The table lists the elastic constant C12, formation energy, shear modulus and mean nearest-neighbour distance of 8 crystals that contain scandium, which we calculate with SevenNet-l3i5 in SevenNet.

| crystal | C12 (GPa) | formation energy (eV/atom) | shear modulus (GPa) | mean nearest-neighbour distance (Å) |
|---|---|---|---|---|
| Sc6BiSb (P-6m2) | 61.67 | -0.44 | 22.1 | 3.19 |
| La3ScGe3 (P-6m2) | 59.37 | -0.77 | 22.3 | 2.99 |
| ScAlCdTe4 (I-4) | 17.48 | -0.66 | 10.7 | 2.71 |
| Sc4GaN5 (I4/mmm) | 92.75 | -1.56 | 126.1 | 2.17 |
| Sc2GaN3 (I4/mmm) | 85.00 | -1.30 | 119.7 | 2.15 |
| ScGaO3 (R32) | 148.50 | -2.63 | 74.5 | 2.01 |
| LaScAl2O6 (P4/mmm) | 168.88 | -3.07 | 92.5 | 2.01 |
| Mg4ScNbO8 (I-4) | 71.89 | -2.69 | 29.0 | 1.92 |

The table shows a tendency for the formation energy to decrease as the elastic constant C12 increases. Sc4GaN5 departs from this tendency. Its elastic constant C12 is higher than that of Mg4ScNbO8 (92.75 GPa against 71.89 GPa), but its formation energy is higher (-1.56 eV/atom against -2.69 eV/atom). LaScAl2O6 has the highest elastic constant C12 in the table (168.88 GPa), and ScAlCdTe4 has the lowest elastic constant C12 (17.48 GPa). The mean elastic constant C12 is 129.76 GPa among the 3 crystals that contain oxygen and 63.25 GPa among the others.